Crystals of space group Cm: calculated heat capacity at 300 K, shear modulus and mean nearest-neighbour distance

We calculate the heat capacity at 300 K, shear modulus and mean nearest-neighbour distance of 9 crystals of space group Cm with PET-OMAD-S, using UPET 0.3.1, and collect the results in the table below.

```
crystal      isobaric heat capacity at 300 K (J/(K·mol of atoms))  shear modulus (GPa)  mean nearest-neighbour distance (Å)
Ca2MgCd3Sb4                                                  24.7                   22                                 2.92
Na2In2SeS3                                                   24.3                   28                                 2.70
Ba2Mg4Sb3As                                                  24.2                   25                                 2.92
Ba2Mg4SbAs3                                                  24.1                   29                                 2.83
ZnCd3Se4                                                     24.0                   17                                 2.54
Cd4Se3S                                                      23.9                   15                                 2.58
Cd2SeS                                                       23.7                   15                                 2.55
Mg4TeSe3                                                     23.2                   13                                 2.60
GaAlN2                                                       16.7                  107                                 1.91
```

The heat capacity at 300 K is highest for Ca2MgCd3Sb4, at 24.7 J/(K·mol of atoms), and lowest for GaAlN2, at 16.7 J/(K·mol of atoms). You can see a tendency for the heat capacity at 300 K to be higher where the mean nearest-neighbour distance is larger. Mg4TeSe3 does not fit this tendency: its mean nearest-neighbour distance is larger than that of ZnCd3Se4 (2.60 Å against 2.54 Å), yet its heat capacity at 300 K is lower, 23.2 J/(K·mol of atoms) against 24.0 J/(K·mol of atoms).